### The mean nearest-neighbour distance and minimum direct gap of crystals of space group R3m

VASP was used to compute the mean nearest-neighbour distance and minimum direct gap of 14 crystals of space group R3m with rSCAN. The table collects the results.

| crystal | mean nearest-neighbour distance (Å) | minimum direct gap (eV) |
|---|---|---|
| MgSiN2 | 1.78 | 2.15 |
| Al2O3 | 1.86 | 5.10 |
| MgZnO2 | 1.96 | 2.23 |
| B2AsP | 1.99 | 2.94 |
| YAlO3 | 2.00 | 3.03 |
| BaTiO3 | 2.06 | 3.16 |
| Al3B2As3P2 | 2.19 | 0.76 |
| Al3InP4 | 2.38 | 2.45 |
| Al3Ga2As3P2 | 2.40 | 1.67 |
| Si3Ge7 | 2.41 | 0.82 |
| Al3InSb4 | 2.69 | 1.16 |
| MgHgTeSe | 2.69 | 0.63 |
| Tl3AsSe3 | 2.73 | 0.98 |
| GeTe | 2.82 | 0.88 |

In most cases, the crystal with the larger mean nearest-neighbour distance has the smaller minimum direct gap. Not every crystal fits. BaTiO3 has a larger mean nearest-neighbour distance than MgSiN2, 2.06 Å against 1.78 Å. Yet its minimum direct gap is larger, 3.16 eV against 2.15 eV. At the top for mean nearest-neighbour distance stands GeTe, with 2.82 Å. At the bottom stands MgSiN2, with 1.78 Å.